Table of mean nearest-neighbour distance, band gap and density: crystals of space group R3m

Listed below are 14 crystals of space group R3m together with their mean nearest-neighbour distance, band gap and density. The values come from revTPSS calculations performed in VASP 6.6.1. The mean atomic mass column follows from the formula of each crystal and is included for reference.

| crystal | mean atomic mass (u) | mean nearest-neighbour distance (Å) | band gap (eV) | density (g/cm³) |
|---|---|---|---|---|
| CdPbSeS | 107.7 | 2.8383 | 0.77 | 7.314 |
| ZrSnPb2O6 | 72.0 | 2.1371 | 2.93 | 8.318 |
| Ge4Sn3C | 82.3 | 2.3269 | 0.00 | 5.717 |
| TiTaSiC | 67.2 | 2.2762 | 0.00 | 8.370 |
| Ga2SbP | 73.0 | 2.4402 | 0.00 | 4.966 |
| CdPbTeSe | 131.5 | 2.9681 | 0.21 | 7.748 |
| AlBP2 | 24.9 | 2.0839 | 0.53 | 2.588 |
| ZnCdO2 | 52.4 | 2.0301 | 0.00 | 6.139 |
| InAlN2 | 42.5 | 1.9788 | 0.35 | 5.385 |
| AlInBi2 | 139.9 | 2.8019 | 0.00 | 6.564 |
| SiGe3 | 61.5 | 2.4234 | 0.36 | 4.571 |
| LaFeO3 | 48.6 | 2.0530 | 0.81 | 6.674 |
| GeTe | 100.1 | 2.8405 | 0.49 | 6.209 |
| TiTaCN | 63.7 | 2.1598 | 0.00 | 10.191 |

Comparing the band gap with the mean atomic mass across the table reveals no consistent pattern. Splitting the table by whether the crystals contain lead gives mean band gaps of 1.30 eV for those 3 and 0.23 eV for the rest.